Below are the surface energy relative to the bulk and H2, band gap and electron affinity of 15 films that contain silicon. These were computed, not measured. We used PBE as run in CP2K.

```
crystal,crystal structure,film,surface energy against bulk and H2 (J/m²),band gap (eV),electron affinity (eV)
Si3Ge(010),P2_1/m,"3.9 Å, H-capped",0.17,2.99,2.6
Si2Ge3Sn(010),Imm2,"6.1 Å, H-capped",0.21,0.86,3.2
Si3Ge2(100),C2/m,"17.1 Å, H-capped",0.30,0.91,3.7
SiGe2Sn3(11-20),P3m1,"4.3 Å, H-capped",0.27,1.60,3.5
SiGe2(100),C2/m,"12.0 Å, H-capped",0.25,0.93,3.5
Si5Ge(010),Imm2,"11.6 Å, H-capped",0.09,1.02,3.5
SiGe7(110),C2/m,"13.0 Å, H-capped",0.30,0.37,3.6
SiGeSn2(001),C2/m,"15.0 Å, H-capped",0.75,0.29,4.2
Si4Ge(100),C2/m,"5.6 Å, H-capped",0.19,1.87,3.2
SiGe(11-20),wurtzite,"7.9 Å, H-capped",0.24,1.79,3.1
SiGe2Sn(11-20),R3m,"8.3 Å, H-capped",0.24,1.02,3.6
SiGeSn(100),C2/m,"12.4 Å, H-capped",0.35,0.41,4.0
Si3GeSn2(100),Imm2,"8.2 Å, H-capped",0.20,0.89,3.5
SiGe4Sn(11-20),P3m1,"4.1 Å, H-capped",0.28,1.80,3.3
SiC(110),zinc blende,"6.2 Å, H-capped",-0.11,2.72,2.5
```

The surface energy relative to the bulk and H2 was highest for SiGeSn2(001) (0.75 J/m²) and lowest for SiC(110) (-0.11 J/m²). A larger electron affinity generally went with a higher surface energy relative to the bulk and H2. This was a tendency, not a strict rule. Si5Ge(010) went against this. Its electron affinity was larger than that of SiGe(11-20) (3.5 eV against 3.1 eV). Yet its surface energy relative to the bulk and H2 was lower: 0.09 J/m² against 0.24 J/m². SiGe2Sn(11-20) and SiGe4Sn(11-20) also broke the trend. The electron affinity of SiGe2Sn(11-20) was 3.6 eV, and that of SiGe4Sn(11-20) was 3.3 eV. So SiGe2Sn(11-20) had the larger electron affinity. Even so, its surface energy relative to the bulk and H2 of 0.24 J/m² was lower than the 0.28 J/m² of SiGe4Sn(11-20).